Table of densities of states near the Fermi level for crystals that contain aluminium

For 9 crystals that contain aluminium, the table gives the densities of states near the Fermi level as calculated with LDA using Elk. The geometries used here had been relaxed with r2SCAN. The mean atomic mass is derived from the formula alone.

| crystal | structure | DOS within 0.2 eV of the Fermi level (states/eV per atom) | mean atomic mass (u) |
|---|---|---|---|
| AlIr3 | Cu3Au type | 1.0 | 150.91 |
| Cr2AlC | P6_3/mmc | 0.8 | 35.75 |
| AlMo | Cmme | 0.7 | 61.47 |
| AlNi2 | P-3m1 | 0.6 | 48.12 |
| TiAlNiCu | F-43m | 0.5 | 49.27 |
| Al4CoNi2Ir | Pmmm | 0.4 | 59.56 |
| Al3WN2 | Imm2 | 0.4 | 48.80 |
| TiAlCuPt | F-43m | 0.4 | 83.37 |
| AlPt2 | P6_3/mmc | 0.3 | 139.05 |

Across these crystals, the density of states near the Fermi level gives no clear guide to the mean atomic mass. The density of states near the Fermi level ranges from 0.3 states/eV per atom for AlPt2 to 1.0 states/eV per atom for AlIr3.